# Calculated outward shift of the neighbours, maximum gap near the Fermi level and maximum shift of a host atom in point defects in crystals that contain phosphorus

Calculations with PBEsol in VASP gave outward shift of the neighbours, maximum gap near the Fermi level and maximum shift of a host atom for 6 point defects in crystals that contain phosphorus. The table collects the results.

| crystal | crystal structure | defect | mean outward shift of neighbours (Å) | max. gap near the Fermi level (eV) | max. shift of a host atom (Å) |
|---|---|---|---|---|---|
| In5As2P3 | R3m | As vacancy (site 2 of 2), cell of 29 atoms | -0.3 | 0.26 | 0.437 |
| Al3In4As2P5 | R3m | As vacancy (next to 3 Al and 1 In), cell of 41 atoms | -0.3 | 0.31 | 0.717 |
| Al4In2As3P3 | Cm | As vacancy (next to 3 Al and 1 In), cell of 35 atoms | -0.2 | 0.71 | 0.642 |
| In3AsP2 | P3m1 | In vacancy (next to 4 P), cell of 23 atoms | -0.2 | 0.30 | 0.306 |
| Al4As3P | R3m | P-on-As antisite (site 1 of 3), cell of 32 atoms | -0.1 | 1.24 | 0.070 |
| Mg2P2O7 | C2/m | Mg vacancy, cell of 32 atoms | 0.4 | 5.60 | 0.764 |

Of the crystals in the table, the Mg vacancy in Mg2P2O7 has the largest maximum gap near the Fermi level, at 5.60 eV. The smallest maximum gap near the Fermi level belongs to the As vacancy in In5As2P3, at 0.26 eV. The table shows a tendency. As the outward shift of the neighbours grows, the maximum gap near the Fermi level mostly grows as well. Compare the In vacancy in In3AsP2 with the As vacancy in Al3In4As2P5. The outward shift of the neighbours of the In vacancy in In3AsP2 is larger: -0.2 Å against -0.3 Å. The maximum gap near the Fermi level of the In vacancy in In3AsP2 is smaller: 0.30 eV against 0.31 eV.